# Computed electronic permittivity, minimum optical phonon frequency and volume per atom of selected crystals that contain carbon

For 7 crystals that contain carbon, the table lists electronic permittivity, minimum optical phonon frequency and volume per atom as calculated at the r2SCAN+D4 level in the unnamed code.

```
crystal    structure  electronic relative permittivity  min. optical phonon at Γ (cm⁻¹)  volume per atom (Å³)
HgH4C3NF2        P-1                               3.1                               41                   9.9
SiC         wurtzite                               6.6                              271                  10.3
SiC2N4         Pn-3m                               2.5                              −78                  20.9
HgH4C3I2N        P-1                               3.7                               15                  18.0
Al4CN2O        I-42m                               4.6                              318                  10.7
TeH3C4        P2_1/c                               3.9                               29                  13.6
Ga4CN2O        I-42m                               5.7                              172                  11.6
```

At the top end of volume per atom is SiC2N4 with 20.9 Å³. At the bottom end is HgH4C3NF2 with 9.9 Å³. Where the minimum optical phonon frequency is higher, the volume per atom tends to be smaller. The tendency does not hold for Al4CN2O and HgH4C3NF2. Although Al4CN2O has the higher minimum optical phonon frequency, 318 cm⁻¹ compared with 41 cm⁻¹, its volume per atom of 10.7 Å³ is larger than the 9.9 Å³ of HgH4C3NF2. Where the table gives a negative phonon frequency, the frequency is imaginary. In that case I regard the structure as unstable in this form.